**Maximum atomic spin moment and degree of spin polarisation near the Fermi level, crystals of two elements**

Calculated maximum atomic spin moment and degree of spin polarisation near the Fermi level for 6 crystals of two elements. Method rSCAN, program VASP. Input structures: relaxed with PBEsol. Note on mean atomic mass: derived from the formula only.

```
crystal,structure,max. spin moment of an atom (μB),mean atomic mass (u),degree of spin polarisation (%)
EuB6,Pm-3m,6.4,31,92
MoO2,I4_1/amd,1.8,43,89
Fe3Pt,P4/mmm,3.0,91,65
CoPt,Imm2,2.1,127,62
GdCd2,cubic Laves,7.0,127,42
GdGa,Cmcm,6.9,113,9
```

In most rows a higher mean atomic mass goes with a lower degree of spin polarisation near the Fermi level. Counterexample: mean atomic mass of CoPt is higher than that of GdGa (127 u, 113 u), yet the degree of spin polarisation near the Fermi level of CoPt is higher (62 %, 9 %). Range of degree of spin polarisation near the Fermi level: from 9 % for GdGa to 92 % for EuB6.